## Calculated bulk moduli for crystals that contain nitrogen

Here we have 20 crystals that contain nitrogen, and the table gives their bulk moduli as we calculate them with MACE-MPA-0 in MACE. One column is not a calculated result: the mean atomic mass, which we read off the formula.

| crystal | mean atomic mass (u) | bulk modulus (GPa) |
|---|---|---|
| Hf4TaNb2VN8 (Fmm2) | 77.7 | 281 |
| Ga2B3P3N2 (Cm) | 29.3 | 73 |
| Ta2N (P-31m) | 125.3 | 311 |
| Hf3CN2 (P-3m1) | 95.9 | 272 |
| Ta2MoN3 (R32) | 83.3 | 390 |
| Ta3Nb4VC2N6 (Cm) | 67.1 | 332 |
| Zr6CN5 (C2/m) | 52.4 | 249 |
| Ti3NbCN3 (Cm) | 36.3 | 265 |
| CrN (I4/mmm) | 33.0 | 146 |
| Ta2Mo2CN3 (P3m1) | 76.0 | 355 |
| Mn6ZnHgCN (P4mm) | 62.2 | 134 |
| YAl3Ga2N6 (Cm) | 32.8 | 157 |
| Al3AsN2 (Cmc2_1) | 30.6 | 145 |
| Hf4NbN5 (R-3m) | 87.7 | 280 |
| Ti2NbN3 (Cmcm) | 38.4 | 267 |
| Al5AsP2N2 (Cm) | 30.0 | 106 |
| Ta6CN2 (P312) | 125.1 | 295 |
| Hf4CS2N (P-31m) | 100.5 | 172 |
| Zr5TiV2C4N4 (P2/m) | 44.4 | 264 |
| LiZnN (half-Heusler) | 28.8 | 121 |

Ta2MoN3 has the highest bulk modulus in the table, 390 GPa, and Ga2B3P3N2 has the lowest, 73 GPa. If we compare any two crystals, the one with the higher mean atomic mass most often has the higher bulk modulus as well. Not every pair follows it. Hf4CS2N has a mean atomic mass of 100.5 u and Ta3Nb4VC2N6 one of 67.1 u, but the bulk modulus of Hf4CS2N is 172 GPa, which is lower than the 332 GPa of Ta3Nb4VC2N6. Group the 6 crystals that contain tantalum together, and their mean bulk modulus comes to 327 GPa. The rest come to 189 GPa. A calculation like this does not settle whether all these crystals can be made. Some of them exist only on paper.